For 9 crystals that contain thorium, the minimum optical phonon frequency, maximum zone-centre phonon frequency without LO shift and formation energy were calculated with SevenNet-0 using SevenNet 0.13.0 and are given below.

| crystal | structure | min. optical phonon at Γ (cm⁻¹) | max. phonon at Γ, no LO shift (cm⁻¹) | formation energy (eV/atom) |
|---|---|---|---|---|
| Th2SbPTe2 | P-4m2 | -96 | 211.05 | -1.100 |
| ThRbCuS3 | Cmcm | 30 | 308.49 | -1.479 |
| ThRu2Ge2 | I4/mmm | 32 | 214.26 | -0.721 |
| ThKCuS3 | Cmcm | 37 | 305.24 | -1.479 |
| ThCu2H2 | P6/mmm | 40 | 1045.26 | -0.302 |
| ThNaCuS3 | Cmcm | 40 | 300.77 | -1.396 |
| Th2Ag | I4/mcm | 43 | 134.03 | -0.077 |
| Th2Cu | I4/mcm | 49 | 116.41 | -0.103 |
| ThCo2Ge2 | P4/nmm | 53 | 225.79 | -0.646 |

Crystals with a higher minimum optical phonon frequency tend to have a higher formation energy as well. The tendency is not followed by ThKCuS3 and Th2SbPTe2. Although the minimum optical phonon frequency of ThKCuS3 is higher (37 cm⁻¹ against -96 cm⁻¹), its formation energy is lower than that of Th2SbPTe2 (-1.479 eV/atom against -1.100 eV/atom). Averaged over the 3 crystals that contain sulfur, the formation energy is -1.451 eV/atom, compared with -0.491 eV/atom for the rest of the table. In the table, negative phonon frequencies denote imaginary frequencies, which indicate that the structure is not stable in this form.